We calculate the defect formation energy, maximum shift of a host atom and outward shift of the neighbours of 12 point defects in crystals that contain aluminium with PBE, using VASP 6.6.1, and collect the results in the table below.

```
crystal	crystal structure	defect	defect formation energy (eV)	max. shift of a host atom (Å)	mean outward shift of neighbours (Å)
MgAlGaO4	Imma	Ga vacancy, cell of 27 atoms	8.690	0.19	0.17
Al2Ru	I4/mmm	Al-on-Ru antisite, cell of 27 atoms	0.609	0.05	0.02
AlGa5P6	P3m1	Ga-on-P antisite (site 2 of 6), cell of 36 atoms	2.420	0.11	0.07
HfNbAlC	P-3m1	Al vacancy, cell of 31 atoms	3.142	0.09	-0.01
Al2CuRh	P4/mmm	Al vacancy, cell of 31 atoms	1.708	0.16	-0.05
AlGaSbP	R3m	Ga-on-P antisite, cell of 28 atoms	1.598	0.11	0.04
ScAlGaN3	Imm2	Ga vacancy, cell of 29 atoms	4.710	0.17	0.12
AlIn5N6	P3m1	N vacancy (site 1 of 6), cell of 35 atoms	1.273	0.11	-0.07
Al3Ga2InN6	P3m1	In-on-Al antisite (site 2 of 3), cell of 36 atoms	3.084	0.21	0.21
Al5GaAs4P2	Cm	Al vacancy (site 2 of 3), cell of 35 atoms	4.400	0.23	-0.06
AlN	zinc blende	Al vacancy, cell of 31 atoms	8.950	0.21	0.21
Al2Ga3InP6	Pm	In-on-Al antisite (site 1 of 2), cell of 24 atoms	0.941	0.16	0.15
```

Crystals with a higher defect formation energy mostly have a larger maximum shift of a host atom as well. A case that does not fit is the comparison of the Al vacancy in HfNbAlC (defect formation energy 3.142 eV, maximum shift of a host atom 0.09 Å) with the In-on-Al antisite in Al2Ga3InP6 (defect formation energy 0.941 eV, maximum shift of a host atom 0.16 Å), where the higher defect formation energy is accompanied by a smaller maximum shift of a host atom.

The defects are neutral, and their energies refer to atoms exchanged with the pure elements.